Listed below are the distance to the site's neighbours and change in volume per atom of 9 point defects in crystals that contain strontium, as obtained from calculations at the PET-OMat-S level with UPET 0.3.1.

| crystal | crystal structure | defect | mean distance to neighbours (Å) | change in volume (%) |
|---|---|---|---|---|
| SrSnO3 | Imma | 2.78% S | 2.3885 | 2.09 |
| Sr2HfRuO6 | I4/m | 8.33% Cl | 2.3901 | 5.42 |
| Sr2CaO3 | P-3m1 | 16.7% N, −2.4% biaxial strain in the (0001) plane | 2.5676 | 1.46 |
| SrCaF4 | P4/mmm | Bi-doped, cell of 24 atoms | 2.5797 | 4.14 |
| SrHfO3 | I4/mcm | La-doped, cell of 30 atoms | 2.6901 | −0.04 |
| SrCaTi2O6 | I-42m | Ba-doped, cell of 40 atoms | 2.8196 | 1.11 |
| Sr3AlO4F | I4/mcm | Ca-doped, cell of 36 atoms | 2.8585 | 1.75 |
| SrB6 | Pm-3m | Ca-doped, cell of 56 atoms | 3.0746 | −0.41 |
| Na2Sr2CS | P-6 | As-doped, cell of 36 atoms | 3.0974 | 1.26 |

Crystals with a larger change in volume per atom tend to have a smaller distance to the site's neighbours, although the trend is not without exceptions. An exception is Ca-doped Sr3AlO4F. Its change in volume per atom (1.75 %) is larger than that of La-doped SrHfO3 (−0.04 %), yet its distance to the site's neighbours, 2.8585 Å, is larger than the 2.6901 Å of La-doped SrHfO3. The change in volume per atom ranges from −0.41 % for Ca-doped SrB6 to 5.42 % for Sr2HfRuO6 with 8.33% Cl.